Calculated values of ionisation energy, band gap and electron affinity for single layers

The table below gives the ionisation energy, band gap and electron affinity for 8 single layers. All values were obtained from HSE06 calculations carried out in VASP 6.6.1. The structures entering the calculations were taken from an earlier relaxation with r2SCAN+D3(BJ).

| crystal | ionisation energy (eV) | band gap (eV) | electron affinity (eV) |
|---|---|---|---|
| CdCl2 | 8.9 | 5.436 | 3.486 |
| TiSn3SeS7 | 7.0 | 1.330 | 5.711 |
| GaSe | 6.3 | 3.012 | 3.298 |
| Sb6Te7Se2 | 5.4 | 1.047 | 4.311 |
| ZrSn3Se8 | 6.6 | 0.950 | 5.666 |
| CuI | 5.6 | 3.373 | 2.203 |
| CaMg2Cl6 | 9.2 | 7.100 | 2.083 |
| Hf4TiSnS12 | 7.0 | 1.422 | 5.552 |

The band gap and the electron affinity are inversely correlated: where the band gap is larger, the electron affinity is usually smaller. This trend is not without exceptions. CdCl2 has a larger band gap than GaSe (5.436 eV against 3.012 eV), yet its electron affinity is larger (3.486 eV against 3.298 eV).

Separating the 3 crystals that contain tin from the rest gives mean values of the band gap of 1.234 eV and 3.994 eV, respectively. The largest band gap in the table belongs to CaMg2Cl6 (7.100 eV) and the smallest band gap to ZrSn3Se8 (0.950 eV).